This table contains 10 crystals of space group Imm2. Their formation energy, mean nearest-neighbour distance and minimum direct gap were computed in GPAW with PBE.

```
crystal     formation energy (eV/atom)  mean nearest-neighbour distance (Å)  minimum direct gap (eV)
ScPb2BiO6                       −1.597                               2.1261                    1.619
Si3Ge                            0.029                               2.3780                    0.419
Si7Ge3                           0.021                               2.3825                    0.856
Al3As2P                         −0.532                               2.4213                    1.640
Al7As6P                         −0.504                               2.4561                    1.448
Al3SbAsP                        −0.385                               2.4895                    1.141
Al3Sb2As                        −0.263                               2.5598                    1.053
Al2InSb2As                      −0.230                               2.5865                    0.601
MgPb2SeS2                       −0.766                               2.7788                    1.114
Na2Bi2SeS3                      −0.719                               2.8375                    0.895
```

Of all entries, Na2Bi2SeS3 has the largest mean nearest-neighbour distance, at 2.8375 Å, while ScPb2BiO6 has the smallest, at 2.1261 Å. Across these crystals, the formation energy gives no clear indication of the mean nearest-neighbour distance.